## Point defects in crystals that contain arsenic: maximum atomic spin moment and maximum gap near the Fermi level

In the following table, 18 point defects in crystals that contain arsenic are compared by their maximum atomic spin moment and maximum gap near the Fermi level. These values come from calculations with HSE06 in VASP 6.6.1. For the relaxation of the crystal structures, r2SCAN was used, a different method from the one behind these values.

| crystal | crystal structure | defect | max. spin moment of an atom (μB) | max. gap near the Fermi level (eV) |
|---|---|---|---|---|
| InAs | zinc blende | Ti-doped, cell of 32 atoms | 0.880 | 0.373 |
| In5As4P | R3m | As vacancy (site 3 of 4), cell of 29 atoms | 0.111 | 0.309 |
| Al5SbAs2P2 | Imm2 | Ge-doped, cell of 30 atoms | 0.138 | 1.187 |
| Ga2InAs3 | Pmm2 | As-on-In antisite, cell of 24 atoms | 0.000 | 0.243 |
| Al2In2As3P | Fmm2 | 10% Hg | 0.106 | 1.234 |
| Mg6SbAs3 | Cm | Mg vacancy (site 6 of 6), cell of 29 atoms | 0.000 | 1.276 |
| Sr2As | I4/mmm | Ge-doped, cell of 30 atoms | 0.027 | 0.280 |
| Ba2ZnAsN | P2_1/m | Al-doped, cell of 40 atoms | 0.014 | 1.010 |
| Al3GaSb3As | R3m | Al-on-As antisite, cell of 32 atoms | 0.112 | 0.418 |
| ScAsO4 | I4_1/amd | 16.7% Si | 0.215 | 4.777 |
| AlInAsP | P3m1 | Si-doped, cell of 36 atoms | 0.069 | 1.600 |
| BiAs2S4 | P1 | Ge-doped, cell of 28 atoms | 0.193 | 0.967 |
| Al4Ga3AsP6 | R3m | Pb-doped, cell of 42 atoms | 0.119 | 0.783 |
| GaAlAs2 | I-42d | Ga-on-As antisite, cell of 40 atoms | 0.298 | 0.744 |
| AlAs | wurtzite | Al vacancy, cell of 35 atoms | 0.297 | 1.442 |
| Al5In2As4P3 | R3m | Si-doped, cell of 42 atoms | 0.139 | 1.538 |
| Al3As2P | P3m1 | Fe-doped, cell of 24 atoms | 3.756 | 1.051 |
| As2Se3 | – | 6.25% Si, sheet | 0.074 | 0.791 |

The maximum gap near the Fermi level and the maximum atomic spin moment do not seem to be related in any clear way for these crystals.